Here, 8 nitrogen-doped crystals are listed with their distance to the site's neighbours and maximum gap near the Fermi level. Each value was computed with r2SCAN in VASP.

```
crystal    crystal structure                                                               defect  mean distance to neighbours (Å)  max. gap near the Fermi level (eV)
K2O             antifluorite                                            N-doped, cell of 24 atoms                           2.8355                               1.187
NaO                    P-62m                                            N-doped, cell of 36 atoms                           1.4241                               1.204
LiNbO2              P6_3/mmc                                            N-doped, cell of 32 atoms                           2.0960                               1.385
Al4C3                   R-3m  N-doped, −1.5% biaxial strain in the (0001) plane, cell of 28 atoms                           1.9108                               1.441
BaO                rock salt                                            N-doped, cell of 32 atoms                           2.8072                               1.512
Al3As2P                I-4m2                                            N-doped, cell of 30 atoms                           2.0003                               1.722
ScAl2GaO6               Imm2                                            N-doped, cell of 40 atoms                           1.9889                               2.269
ZrO2                P4_2/nmc                                            N-doped, cell of 24 atoms                           2.0960                               2.488
```

Knowing the maximum gap near the Fermi level of a crystal in this table does not help much to guess its distance to the site's neighbours.